## Calculated minimum direct gaps of crystals of three elements

Calculations with HSE06 in VASP gave the minimum direct gaps of 16 crystals of three elements. These values are collected in the table. The geometries were not relaxed in these runs. They had been relaxed with PBEsol before. The mean atomic mass comes from the formula alone. No calculation is needed for it.

| crystal | structure | minimum direct gap (eV) | mean atomic mass (u) |
|---|---|---|---|
| B3P2N | P3m1 | 2.0 | 18.06 |
| Nb2Pb3O8 | C2 | 4.5 | 71.95 |
| Zn3SeS2 | P3m1 | 2.8 | 56.54 |
| Al5As4N | R3m | 0.5 | 44.86 |
| HfTiO4 | P4/nbm | 4.7 | 48.39 |
| RuAsS | P2_1/c | 2.0 | 69.35 |
| NaInS2 | R-3m | 3.1 | 50.48 |
| SrZrO3 | P4mm | 5.4 | 45.37 |
| ZrHfO4 | P2_1/m | 6.0 | 55.62 |
| ScIn2N3 | P3m1 | 1.7 | 52.77 |
| InAlN2 | I-42d | 2.6 | 42.45 |
| ZrTi3O8 | Pm | 4.8 | 30.23 |
| GaCuO2 | P6_3/mmc | 3.8 | 41.32 |
| HfSn3O8 | I-42m | 3.5 | 55.22 |
| SiGeO4 | F-43m | 6.2 | 27.45 |
| Hf3SnO8 | I-42m | 5.5 | 65.18 |

Sorting by the minimum direct gap does not sort the mean atomic mass in any clear way. The minimum direct gap ranges from 0.5 eV for Al5As4N to 6.2 eV for SiGeO4. 9 crystals in the table contain oxygen. Their mean minimum direct gap is 4.9 eV. The others average 2.1 eV.